**Calculated formation energy and volume per atom of crystals of space group Imm2**

Calculations with PBE in GPAW 26.7.0 gave the formation energy and volume per atom shown here for 14 crystals of space group Imm2.

```
crystal,formation energy (eV/atom),volume per atom (Å³)
Ta2NbSi2C5,-0.052,10.31
MoSi2C3,0.239,11.38
Hf2NbCN2,-1.306,11.70
Si4Ge2SnC3,0.360,15.42
Li3SnC2,0.437,17.39
TiSnAs2Se2,-0.367,22.29
Al7As6P,-0.504,23.18
BeCd2Se2S,-0.657,23.63
Si3GeSn2,0.127,25.78
Ga3SbAs2,-0.273,25.89
NaLiGe2,0.061,27.33
Ga3Sb2As,-0.216,27.87
SnPb4TeSeS3,-0.464,28.96
GeBi2Te2Se2,-0.156,32.44
```

Between formation energy and volume per atom there is no evident correlation here. The formation energy is highest for Li3SnC2 (0.437 eV/atom) and lowest for Hf2NbCN2 (-1.306 eV/atom). Among the 4 crystals that contain silicon, the formation energy averages 0.168 eV/atom. The other crystals average -0.345 eV/atom.